The following table gives electron affinity, band gap and ionisation energy for each of 10 films with (110) faces, as calculated at the PBEsol level in CP2K. The crystal structures used here had been relaxed beforehand with r2SCAN.

| crystal | crystal structure | film | electron affinity (eV) | band gap (eV) | ionisation energy (eV) |
|---|---|---|---|---|---|
| Ca2AuN(110) | Cmcm | 3.4 Å | 2.1 | 0.573 | 2.64 |
| TiNiGe(110) | half-Heusler | 11.9 Å | 4.1 | 0.162 | 4.22 |
| TlPbI3(110) | Cmcm | 17.5 Å | 3.7 | 2.212 | 5.94 |
| HfO2(110) | I4_1/amd | 8.4 Å | 2.4 | 3.949 | 6.37 |
| Sr2HfSiO6(110) | Fm-3m | 8.2 Å | 4.0 | 1.276 | 5.31 |
| CdPb4Te5(110) | I4/m | 14.2 Å | 3.9 | 0.663 | 4.53 |
| Li2SiO3(110) | Cmc2_1 | 9.3 Å | 1.4 | 4.290 | 5.71 |
| CsKF2(110) | P4/mmm | 11.4 Å | 0.6 | 4.618 | 5.23 |
| Zn2CdO3(110) | I4/mmm | 6.7 Å | 4.8 | 0.245 | 5.05 |
| HfSi2C3(110) | Cmc2_1 | 14.9 Å | 3.3 | 0.405 | 3.73 |

There is a general tendency for the ionisation energy to be higher in crystals whose band gap is larger. An exception is found in CsKF2(110) and TlPbI3(110). The band gap is 4.618 eV for CsKF2(110) and 2.212 eV for TlPbI3(110), so CsKF2(110) has the larger band gap, while its ionisation energy, 5.23 eV, is lower than that of TlPbI3(110), 5.94 eV.